# Values of transverse speed of sound, minimum optical phonon frequency and volume per atom in crystals of space group Cm

Calculations with SevenNet-0, run in SevenNet 0.13.0, provide the transverse speed of sound, minimum optical phonon frequency and volume per atom of the 14 crystals of space group Cm below.

| crystal | transverse speed of sound (km/s) | min. optical phonon at Γ (cm⁻¹) | volume per atom (Å³) |
|---|---|---|---|
| MnFe2CoB2 | 3.436 | 130.92 | 8.888 |
| VMoH | 1.933 | 115.81 | 10.401 |
| Mg2Al3InO8 | 3.946 | 113.26 | 10.752 |
| Zn2Al3InO8 | 3.545 | 94.21 | 10.831 |
| Sc2Al3InCu3O12 | 2.765 | 53.56 | 11.209 |
| NaMn2HO5 | 2.311 | 33.92 | 11.647 |
| Lu2AlGaO6 | 2.740 | 79.35 | 12.063 |
| Zn3In2GeO8 | 2.795 | 76.02 | 12.284 |
| Sc2InBiO6 | 2.477 | 51.73 | 13.093 |
| Mg3Zn3Cd2O8 | 2.569 | 50.81 | 13.427 |
| Al6SbAsP4 | 3.351 | 65.21 | 22.391 |
| Al4As3P | 3.323 | 90.53 | 22.785 |
| Cu2HgSiTe3S | 1.412 | 26.86 | 26.456 |
| AlGa3Bi2As2 | 1.617 | 39.59 | 28.171 |

As a rule, the minimum optical phonon frequency is higher where the transverse speed of sound is higher, with some exceptions. Al6SbAsP4 runs against this trend. Its transverse speed of sound is higher than that of VMoH (3.351 km/s against 1.933 km/s), yet its minimum optical phonon frequency is lower (65.21 cm⁻¹ against 115.81 cm⁻¹). Of all entries, Mg2Al3InO8 has the highest transverse speed of sound (3.946 km/s) and Cu2HgSiTe3S the lowest transverse speed of sound (1.412 km/s).